The table holds calculated change in volume per atom and distance to the site's neighbours for 9 point defects in crystals that contain gallium. All runs used LDA in CP2K.

\begin{tabular}{lrrrr}
\hline
crystal & crystal structure & defect & change in volume (\%) & mean distance to neighbours (Å) \\
\hline
GaGe2BiTe5 & P3m1 & 5\% Br & 0.425 & 3.126 \\
GaInTe2 & P3m1 & 5.56\% Br & -0.710 & 2.824 \\
GaAs & zinc blende & 12.5\% Sb & 6.017 & 2.688 \\
AlGaIn3P5 & Imm2 & 10\% Se & 2.187 & 2.610 \\
Ga2Se3 & Cc & 25\% Ge & 3.134 & 2.508 \\
GaBAs2 & R3m & Sn-doped, cell of 28 atoms & 1.723 & 2.501 \\
Ga3In2Sb5 & Imm2 & 10\% Ge & -2.545 & 2.450 \\
Ga4Se3S & P3m1 & 6.25\% Si & -0.818 & 2.370 \\
GaAlN2 & P3m1 & 25\% Sn & 5.029 & 2.169 \\
\hline
\end{tabular}

Sorting by change in volume per atom does not bring the distance to the site's neighbours into any recognisable order. Of all entries, GaGe2BiTe5 with 5% Br shows the largest distance to the site's neighbours, 3.126 Å. At the other end is GaAlN2 with 25% Sn, with 2.169 Å.